## Gadolinium-doped crystals: distance to the site's neighbours and change in volume per atom

For 6 gadolinium-doped crystals, the table gives distance to the site's neighbours and change in volume per atom. Everything in it was computed with SevenNet-l3i5 in SevenNet 0.13.0.

| crystal | crystal structure | defect | mean distance to neighbours (Å) | change in volume (%) |
|---|---|---|---|---|
| ZrO2 | P4_2/nmc | Gd-doped, cell of 24 atoms | 2.333 | 2.13 |
| TiO2 | I4_1/amd | Gd-doped, cell of 30 atoms | 2.223 | 5.04 |
| BaLaAlS4 | P2_1/m | Gd-doped, cell of 28 atoms | 2.844 | -0.82 |
| LaCo2Ge2 | I4/mmm | Gd-doped, cell of 25 atoms | 3.228 | -1.32 |
| InSb | zinc blende | Gd-doped, cell of 32 atoms | 2.991 | 0.84 |
| Ta | bcc | Gd-doped, cell of 32 atoms | 2.979 | 1.33 |

At the top end for distance to the site's neighbours is Gd-doped LaCo2Ge2 with 3.228 Å. At the bottom is Gd-doped TiO2 with 2.223 Å. Crystals with a larger distance to the site's neighbours mostly have a smaller change in volume per atom, though not in every case. One exception is Gd-doped InSb compared with Gd-doped BaLaAlS4: the distance to the site's neighbours of Gd-doped InSb is larger (2.991 Å against 2.844 Å), but its change in volume per atom is larger, at 0.84 % against -0.82 %.